For 9 films that contain phosphorus, minimum direct gap and ionisation energy were calculated with AM05, using SIESTA 5.4.2. The results are collected below.

```
crystal            crystal structure                     film  minimum direct gap (eV)  ionisation energy (eV)
AlP(10-10)                  wurtzite                    6.7 Å                     2.03                   5.601
CdSiP2(11-20)                      –    8 Å, P at the surface                     0.71                   5.034
Cd2Si2AsP3(11-20)                  –   8 Å, As at the surface                     0.68                   4.915
GaIn4As4P(100)                 I-4m2                    8.4 Å                     1.01                   4.803
ZnP2(001)                          –   14 Å, P at the surface                     1.91                   4.772
Cd2Si2SbP3(11-20)                  –   8 Å, Sb at the surface                     0.59                   4.615
Zn3AsP5(001)                       –  14 Å, As at the surface                     1.83                   4.497
YInP2(110)                         –    8 Å, Y at the surface                     0.65                   4.265
Zn3SbP5(001)                       –  14 Å, Sb at the surface                     1.80                   4.067
```

The table shows no clear relation between minimum direct gap and ionisation energy. No crystal in the table exceeds the minimum direct gap of AlP(10-10), 2.03 eV, and none falls below that of Cd2Si2SbP3(11-20), 0.59 eV. Averaged over the 3 crystals that contain zinc, the minimum direct gap is 1.85 eV. For the remaining crystals it is 0.94 eV.